# Table of band gap and effective hole mass for crystals of space group P4mm that contain oxygen

For 7 crystals of space group P4mm that contain oxygen the calculated band gap and effective hole mass are given below. The calculations used r2SCAN and were run in VASP. The crystal structures had been relaxed with PBEsol before these calculations. Unlike the other columns, the mean atomic mass is taken from the formula rather than calculated.

| crystal | band gap (eV) | hole mass (mₑ) | mean atomic mass (u) |
|---|---|---|---|
| SrTi2GeO6 | 1.6 | 0.66 | 35.2 |
| Ba2SrTi3O9 | 2.2 | 1.25 | 43.3 |
| PbTiO3 | 2.0 | 0.50 | 60.6 |
| PbZrO3 | 2.6 | 0.59 | 69.3 |
| HfTiPb2O6 | 2.9 | 0.54 | 73.7 |
| ZrHfPb2O6 | 2.6 | 0.60 | 78.0 |
| HfSnPb2O6 | 2.9 | 0.90 | 80.8 |

Averaged over the 3 crystals that contain hafnium, the band gap is 2.8 eV. For the rest it is 2.1 eV. There is a tendency for mean atomic mass and band gap to go up together, with some exceptions. PbTiO3 and Ba2SrTi3O9 go against this tendency. PbTiO3 has the higher mean atomic mass (60.6 u against 43.3 u), yet its band gap is smaller (2.0 eV against 2.2 eV).